**Crystals of space group P1: band gap and mean nearest-neighbour distance**

The table below gives calculated values of the band gap and mean nearest-neighbour distance for 10 crystals of space group P1. All calculations used r2SCAN as implemented in the unnamed plane-wave code.

| crystal | band gap (eV) | mean nearest-neighbour distance (Å) |
|---|---|---|
| AlGa4Sb3AsP | 0.831 | 2.498 |
| Si3CO8 | 6.605 | 1.514 |
| ZrW3O8 | 0.000 | 2.027 |
| TaNb5O15 | 3.087 | 1.918 |
| SiGeSnO6 | 3.718 | 1.695 |
| Al2GaIn3P6 | 1.869 | 2.409 |
| PtSn3P2 | 0.000 | 2.522 |
| Zr4Se5S3 | 0.759 | 2.633 |
| Al3Ga3As4P2 | 1.785 | 2.399 |
| La12Mg2InPb | 0.000 | 3.398 |

Across the table, mean nearest-neighbour distance and band gap broadly move in opposite directions. Exceptions do occur. AlGa4Sb3AsP has a larger mean nearest-neighbour distance than ZrW3O8 (2.498 Å against 2.027 Å), yet its band gap is larger (0.831 eV against 0.000 eV). For the 4 entries that contain oxygen, the mean band gap is 3.353 eV, against 0.874 eV for the others.

Not all of these crystals are necessarily accessible, since calculations of this kind do not address whether they can be made, and some exist only on paper.